For 8 crystals of space group P-4m2 that contain nitrogen, the mean nearest-neighbour distance, density and band gap were calculated with WC using SIESTA 5.4.2 and are given below. The mean atomic mass requires no calculation, as the formula determines it.

```
crystal  mean nearest-neighbour distance (Å)  mean atomic mass (u)  density (g/cm³)  band gap (eV)
In4Sb3N                                2.621                104.82             5.98           0.00
In2PN                                  2.313                 68.66             5.56           0.00
YGaN2                                  2.078                 46.66             5.28           0.37
GaInN2                                 2.029                 53.14             6.48           0.31
ScGaN2                                 2.016                 35.67             4.57           1.92
ScAlN2                                 1.973                 24.99             3.35           2.08
GaAlN2                                 1.914                 31.18             4.69           2.86
B2AsN                                  1.780                 27.64             4.80           0.00
```

Averaged over the 3 crystals that contain indium, the band gap is 0.10 eV. The remaining crystals average 1.45 eV. Crystals with a larger band gap tend to have a lower density. The trend does not hold for GaInN2 and In2PN. Although the band gap of GaInN2 is larger (0.31 eV versus 0.00 eV), its density, 6.48 g/cm³, is higher than that of In2PN, 5.56 g/cm³. The band gaps given here, computed with WC, are expected to lie below measured values.